**Calculated maximum shift of a host atom and defect formation energy across point defects in crystals that contain zirconium**

Using MACE-MPA-0+D3(BJ) in MACE, we calculated the maximum shift of a host atom and defect formation energy of 10 point defects in crystals that contain zirconium, and the results are listed below.

\begin{tabular}{lrrrr}
\hline
crystal & crystal structure & defect & max. shift of a host atom (Å) & defect formation energy (eV) \\
\hline
ZrSnS4 & P3m1 & Zr vacancy, cell of 23 atoms & 1.020 & 6.565 \\
ZrTiO4 & I4\_1/a & O interstitial, cell of 25 atoms & 0.586 & 1.597 \\
ZrHfO4 & P2\_1 & O interstitial, cell of 25 atoms & 0.580 & 1.473 \\
Ba2ZrHfO6 & P4/mmm & Zr-on-Ba antisite, cell of 30 atoms & 0.540 & 2.856 \\
Zr3GeO8 & Cmmm & Zr vacancy (site 1 of 2), cell of 23 atoms & 0.407 & 15.308 \\
ZrHfSi2O8 & Pm & O vacancy (site 4 of 8), cell of 23 atoms & 0.353 & 4.690 \\
ZrHfSiGeO8 & I-4 & Hf vacancy, cell of 47 atoms & 0.237 & 17.178 \\
Zr2Hf3Se10 & P-3m1 & Hf vacancy (site 1 of 2), cell of 44 atoms & 0.175 & 7.301 \\
ZrTi2Pb3O9 & P4mm & Pb vacancy (site 3 of 3), cell of 29 atoms & 0.135 & 4.290 \\
Zr3HfO8 & P-42m & Hf-on-Zr antisite (site 2 of 2), cell of 24 atoms & 0.035 & -0.607 \\
\hline
\end{tabular}

Knowing the maximum shift of a host atom of a crystal in this set tells you little about its defect formation energy. For maximum shift of a host atom, the extremes are the Zr vacancy in ZrSnS4 (1.020 Å), with the largest value, and the Hf-on-Zr antisite in Zr3HfO8 (0.035 Å), with the smallest value.

These are neutral defects, and each energy assumes atoms are exchanged with the pure elements.